Using VASP with r2SCAN, I obtained maximum gap near the Fermi level, distance to the site's neighbours and change in volume per atom for 12 point defects in crystals that contain germanium. These are listed in the table.

\begin{tabular}{lrrrrr}
\hline
crystal & crystal structure & defect & max. gap near the Fermi level (eV) & mean distance to neighbours (Å) & change in volume (\%) \\
\hline
Si3Ge & P2\_1/m & 12.5\% P & 0.27 & 2.38 & -0.647 \\
Si3Ge5 & P3m1 & 8.33\% Sb & 0.32 & 2.63 & 2.362 \\
Ge4Sn3Te6Se & Cm & Ga-doped, cell of 42 atoms & 0.36 & 3.07 & -0.319 \\
Si6Ge5C & Cm & 20\% P & 0.47 & 2.30 & -3.207 \\
Si2Ge3 & Cm & 12.5\% B & 0.51 & 2.12 & -4.206 \\
SiGe & C2/m & 16.7\% Sb & 0.69 & 2.61 & 4.176 \\
GeN2 & Pa-3 & As-doped, cell of 24 atoms & 0.86 & 2.09 & 2.415 \\
Si3GeO8 & Immm & Fe-doped, cell of 36 atoms & 1.22 & 1.86 & 1.081 \\
SiGeSn2O8 & Cmmm & Sb-doped, cell of 24 atoms & 1.50 & 2.06 & 1.739 \\
SiGe5N8 & Pm & Sb-doped, cell of 28 atoms & 2.11 & 2.04 & 3.839 \\
GeO2 & P4\_2/mnm & B-doped, cell of 24 atoms & 2.42 & 1.98 & 0.175 \\
GeC7 & P-43m & Sn-doped, cell of 64 atoms & 2.46 & 1.93 & 1.583 \\
\hline
\end{tabular}

The maximum gap near the Fermi level and the distance to the site's neighbours tend to move in opposite directions: a larger maximum gap near the Fermi level usually comes with a smaller distance to the site's neighbours. An exception is Ga-doped Ge4Sn3Te6Se: its maximum gap near the Fermi level (0.36 eV) is larger than that of Si3Ge with 12.5% P (0.27 eV), yet its distance to the site's neighbours (3.07 Å) is larger than that of Si3Ge with 12.5% P (2.38 Å).